Calculated values of maximum atomic spin moment and maximum shift of a host atom for 12 point defects in crystals that contain platinum are given below. All runs used PBEsol in the unnamed plane-wave code.

```
crystal      crystal structure                                                                               defect  max. spin moment of an atom (μB)  max. shift of a host atom (Å)
NiPt3               Cu3Au type                                                     O interstitial, cell of 33 atoms                              0.73                           0.33
MnPt8                   I4/mmm                         Mn-on-Pt antisite (next to 2 Mn and 10 Pt), cell of 27 atoms                              3.71                           0.09
Fe2NiPt                   Cmmm                                                         Ni vacancy, cell of 31 atoms                              2.76                           0.05
Sc2MnPt9                P4/mmm                                                  Mn-on-Sc antisite, cell of 24 atoms                              3.79                           0.03
Mn2Ni3Pt3                 P4mm                          Ni-on-Mn antisite (next to 8 Ni and 4 Pt), cell of 32 atoms                              3.44                           0.03
FeNi4Pd2Pt                Pmm2  Ni vacancy (site 2 of 4), −0.5% biaxial strain in the (010) plane, cell of 31 atoms                              2.94                           0.05
FeNiPt2                 P4/mmm                                                  Pt-on-Fe antisite, cell of 32 atoms                              3.16                           0.06
Fe2Ni3Pt3                 Pmm2                                           Fe vacancy (site 2 of 2), cell of 31 atoms                              3.03                           0.08
Co2NiPt                   Pmmm                                                     C interstitial, cell of 33 atoms                              1.78                           0.16
Ba4Ti2PtO10               Cmce                                                         Ti vacancy, cell of 33 atoms                              0.62                           0.55
Fe6CoPt                   R-3m                          Fe vacancy (next to 3 Co, 10 Fe and 1 Pt), cell of 31 atoms                              2.74                           0.11
Fe9CoPt2                  P2/m                                           Fe vacancy (site 6 of 6), cell of 23 atoms                              2.84                           0.08
```

In most cases, a crystal with a larger maximum atomic spin moment showed a smaller maximum shift of a host atom. Against this tendency, the maximum shift of a host atom of the Mn-on-Pt antisite in MnPt8 (0.09 Å) was larger than that of the Ni vacancy in Fe2NiPt (0.05 Å), even though the Mn-on-Pt antisite in MnPt8 had the larger maximum atomic spin moment (3.71 μB against 2.76 μB).